## Table of electron affinity, layer spacing and ionisation energy: sheets that contain iodine

The table collects calculated electron affinity, layer spacing and ionisation energy for 10 sheets that contain iodine. The method was r2SCAN+D3(BJ), and the program GPAW.

```json
[
  {"crystal": "Mg3ICl5", "form": "2 layers", "electron affinity (eV)": 1.83, "layer spacing (Å)": 6.353, "ionisation energy (eV)": 7.523},
  {"crystal": "MgI2", "form": "4 layers", "electron affinity (eV)": 2.44, "layer spacing (Å)": 6.899, "ionisation energy (eV)": 6.708},
  {"crystal": "CuI", "form": "parallel, I over I", "electron affinity (eV)": 2.62, "layer spacing (Å)": 7.841, "ionisation energy (eV)": 4.942},
  {"crystal": "ZnI2", "form": "2 layers", "electron affinity (eV)": 3.13, "layer spacing (Å)": 6.315, "ionisation energy (eV)": 6.250},
  {"crystal": "PbI2", "form": "parallel, I over I", "electron affinity (eV)": 3.70, "layer spacing (Å)": 7.934, "ionisation energy (eV)": 6.525},
  {"crystal": "CdI2", "form": "3 layers", "electron affinity (eV)": 3.85, "layer spacing (Å)": 6.943, "ionisation energy (eV)": 6.610},
  {"crystal": "SbI3", "form": "2 layers", "electron affinity (eV)": 3.88, "layer spacing (Å)": 6.979, "ionisation energy (eV)": 6.255},
  {"crystal": "HgI2", "form": "5 layers", "electron affinity (eV)": 4.62, "layer spacing (Å)": 6.322, "ionisation energy (eV)": 6.296},
  {"crystal": "SnPbI6", "form": "2 layers", "electron affinity (eV)": 5.33, "layer spacing (Å)": 6.731, "ionisation energy (eV)": 6.385},
  {"crystal": "LiAuI4", "form": "2 layers", "electron affinity (eV)": 5.52, "layer spacing (Å)": 6.518, "ionisation energy (eV)": 6.368}
]
```

No crystal in the table exceeds PbI2 in layer spacing, which reaches 7.934 Å there, and none falls below ZnI2, at 6.315 Å. Ordering the crystals by layer spacing does not bring any evident order to their electron affinity. Mg3ICl5 and HgI2 have nearly the same layer spacing (6.353 Å and 6.322 Å), but clearly different electron affinity (1.83 eV and 4.62 eV).